### Calculated formation energy and net spin moment per atom for crystals of four elements

Calculations with LDA in Quantum ESPRESSO 7.5 gave the formation energy and net spin moment per atom listed here. The table holds 10 crystals of four elements. Note on the mass column: it is taken from the formula, not from the calculations.

| crystal | structure | formation energy (eV/atom) | net moment per atom (μB) | mean atomic mass (u) |
|---|---|---|---|---|
| Fe3CoNiPd | Amm2 | 0.0378 | 1.675 | 65 |
| NaMn6ZnN2 | P4/mmm | -0.1201 | 0.893 | 45 |
| MnHgTeSe | R-3m | -0.1209 | 0.605 | 116 |
| HfTaCrN3 | P3m1 | -1.3934 | 0.312 | 76 |
| Li2FeNi3O8 | R-3m | -1.5465 | 0.011 | 27 |
| NaCuAgF4 | Pc | -1.8082 | 0.143 | 39 |
| Ba2LaRu3O9 | P-3m1 | -2.2380 | 0.105 | 57 |
| CaVPbO4 | I4mm | -2.5289 | 0.117 | 52 |
| HfV2WO8 | Cmmm | -2.8927 | 0.297 | 49 |
| SrCaVO4 | I4mm | -3.1781 | 0.116 | 35 |

The net spin moment per atom ranges from 0.011 μB for Li2FeNi3O8 to 1.675 μB for Fe3CoNiPd. As a rule, a larger net spin moment per atom comes with a higher formation energy. The rule is not strict. The tendency does not hold for HfV2WO8 and Li2FeNi3O8. The net spin moment per atom is 0.297 μB for HfV2WO8 and 0.011 μB for Li2FeNi3O8. The formation energy is -2.8927 eV/atom for HfV2WO8 and -1.5465 eV/atom for Li2FeNi3O8, so lower for HfV2WO8. 5 crystals here contain oxygen. Their mean net spin moment per atom is 0.129 μB. For the others, it is 0.726 μB.

Keep in mind that some of these crystals exist only on paper. The calculations do not show which ones can be made.